**Interlayer binding energy, layer spacing and mean nearest-neighbour distance for a set of sheets that contain tellurium**

Below are 10 sheets that contain tellurium with their interlayer binding energy, layer spacing and mean nearest-neighbour distance. I computed every value in CP2K 2026.2 at the LDA level.

```json
[
  {"crystal": "TiTeSe", "form": "parallel, Se over Se", "binding energy of the two layers (J/m²)": 0.2745, "layer spacing (Å)": 6.2689, "mean nearest-neighbour distance (Å)": 2.58},
  {"crystal": "GeBi2Te4", "form": "turned 180°, Te over Bi", "binding energy of the two layers (J/m²)": 0.2649, "layer spacing (Å)": 13.9333, "mean nearest-neighbour distance (Å)": 2.99},
  {"crystal": "MoTeSe", "form": "turned 180°, Te over Mo", "binding energy of the two layers (J/m²)": 0.2630, "layer spacing (Å)": 6.6584, "mean nearest-neighbour distance (Å)": 2.58},
  {"crystal": "TiTe2", "form": "parallel, Te over Ti", "binding energy of the two layers (J/m²)": 0.2356, "layer spacing (Å)": 6.7958, "mean nearest-neighbour distance (Å)": 2.73},
  {"crystal": "Bi2Te3", "form": "parallel, Te over Bi", "binding energy of the two layers (J/m²)": 0.2198, "layer spacing (Å)": 10.4788, "mean nearest-neighbour distance (Å)": 3.07},
  {"crystal": "InTe", "form": "parallel, Te over In", "binding energy of the two layers (J/m²)": 0.1653, "layer spacing (Å)": 8.6826, "mean nearest-neighbour distance (Å)": 2.78},
  {"crystal": "GaInTe2", "form": "parallel, Te over a hollow", "binding energy of the two layers (J/m²)": 0.1583, "layer spacing (Å)": 8.5064, "mean nearest-neighbour distance (Å)": 2.66},
  {"crystal": "VTe2", "form": "turned 180°, Te over Te", "binding energy of the two layers (J/m²)": 0.1254, "layer spacing (Å)": 7.4315, "mean nearest-neighbour distance (Å)": 2.67},
  {"crystal": "BiSbTeSe2", "form": "parallel, Se over Se", "binding energy of the two layers (J/m²)": 0.1177, "layer spacing (Å)": 10.6022, "mean nearest-neighbour distance (Å)": 2.88},
  {"crystal": "MoTe2", "form": "turned 180°, Te over Te", "binding energy of the two layers (J/m²)": 0.1111, "layer spacing (Å)": 7.7030, "mean nearest-neighbour distance (Å)": 2.71}
]
```

Of all the crystals here, GeBi2Te4 has the largest layer spacing (13.9333 Å) and TiTeSe the smallest layer spacing (6.2689 Å). I see a tendency for crystals with a larger mean nearest-neighbour distance to have a larger layer spacing too, with some exceptions. Compare TiTe2 with GaInTe2. With 2.73 Å against 2.66 Å, TiTe2 has a larger mean nearest-neighbour distance, yet its layer spacing of 6.7958 Å is smaller than the 8.5064 Å of GaInTe2. Averaged over the 3 crystals that contain bismuth, the layer spacing is 11.6714 Å. For the rest it is 7.4352 Å.